Electron affinity, band gap and ionisation energy across a set of films with (001) faces that contain oxygen

For 8 films with (001) faces that contain oxygen, we calculated the electron affinity, band gap and ionisation energy with HSE03 in VASP 6.6.1, and the results are listed in the table. Keep in mind that the structures were not relaxed with the same method: the relaxation was done with PBEsol.

```
crystal,crystal structure,film,electron affinity (eV),band gap (eV),ionisation energy (eV)
HfO2(001),rutile,4.8 Å,2.006,3.63,5.64
SnSiO4(001),P-42_1m,11.9 Å,4.835,1.41,6.24
Sr3Cd2O5(001),–,"13 Å, Cd at the surface",4.845,1.43,6.28
TiO2(001),I4_1/amd,21.5 Å,4.383,2.57,6.96
ZrHfO4(001),P2_1/c,8.0 Å,2.645,4.60,7.24
SrO(001),–,"13 Å, Sr at the surface",1.132,3.27,4.40
MgO(001),rock salt,8.4 Å,1.497,4.69,6.19
SnO2(001),Pa-3,10.2 Å,6.513,1.72,8.24
```

You will see that electron affinity and ionisation energy tend to rise together: where the electron affinity is larger, the ionisation energy is mostly higher as well. The tendency does not hold everywhere. Take SnSiO4(001) and ZrHfO4(001): SnSiO4(001) has the larger electron affinity, 4.835 eV against 2.645 eV, but its ionisation energy of 6.24 eV is lower than the 7.24 eV of ZrHfO4(001). The ionisation energy runs from 4.40 eV for SrO(001) up to 8.24 eV for SnO2(001).